This table lists the refractive index, maximum zone-centre phonon frequency without LO shift and birefringence of 6 crystals that contain indium. The values were calculated with PBE in VASP 6.6.1.

| crystal | structure | long-wavelength refractive index | max. phonon at Γ, no LO shift (cm⁻¹) | birefringence, extraordinary less ordinary index |
|---|---|---|---|---|
| ScAl2InO6 | P-3m1 | 2.00 | 752 | −0.067 |
| Al5InN6 | P31m | 2.24 | 744 | 0.053 |
| Al5InN6 | R3 | 2.24 | 724 | 0.048 |
| ScInO3 | R3c | 2.19 | 612 | −0.071 |
| InAlN2 | R-3m | 2.75 | 590 | 0.142 |
| InPS4 | I-4 | 2.31 | 525 | 0.084 |

Crystals with a higher refractive index tend to have a lower maximum zone-centre phonon frequency without LO shift. This is a general trend and not a strict rule. One exception can be seen when Al5InN6 (P31m) is compared with ScInO3. Al5InN6 (P31m) has the higher refractive index, 2.24 against 2.19. But its maximum zone-centre phonon frequency without LO shift is higher, 744 cm⁻¹ against 612 cm⁻¹.